The table below gives the elastic constant C11, volume per atom and elastic constant C13 of 9 crystals that contain hafnium, as calculated with WC in SIESTA. The mean atomic mass is not a result of the calculations. It follows directly from the chemical formula.

| crystal | structure | C11 (GPa) | volume per atom (Å³) | mean atomic mass (u) | C13 (GPa) |
|---|---|---|---|---|---|
| Li2HfF6 | P-31m | 104.5 | 11.05 | 34.0 | 44 |
| CsKHfF6 | P3m1 | 46.8 | 17.26 | 51.6 | 19 |
| HfGeO4 | I-4m2 | 314.5 | 12.51 | 52.5 | 133 |
| CsHfTlF6 | P3m1 | 45.6 | 17.45 | 70.0 | 24 |
| HfO2 | rutile | 284.3 | 12.41 | 70.2 | 161 |
| HfO2 | P4_2/nmc | 398.3 | 10.90 | 70.2 | 74 |
| HfO2 | P4_2/mnm | 286.6 | 12.41 | 70.2 | 160 |
| HfCdN2 | I4_1/amd | 347.0 | 12.59 | 79.7 | 135 |
| HfN | WC type | 474.9 | 11.77 | 96.2 | 94 |

Of the crystals in the table, HfN has the highest elastic constant C11, at 474.9 GPa, and CsHfTlF6 the lowest, at 45.6 GPa. Crystals with a higher elastic constant C11 tend, on the whole, to have a higher mean atomic mass as well. An exception is found in Li2HfF6 and CsHfTlF6. The elastic constant C11 of Li2HfF6 is higher (104.5 GPa against 45.6 GPa), but its mean atomic mass, at 34.0 u, is lower than that of CsHfTlF6, at 70.0 u. The same irregularity appears in the comparison of HfGeO4 with HfO2 (rutile). Here the elastic constant C11 of HfGeO4 (314.5 GPa) is higher than that of HfO2 (rutile) (284.3 GPa), and yet the mean atomic mass of HfGeO4 is lower, 52.5 u against 70.2 u. Taking separately the 3 crystals that contain fluorine, one obtains a mean elastic constant C11 of 65.6 GPa. The remaining crystals give 350.9 GPa.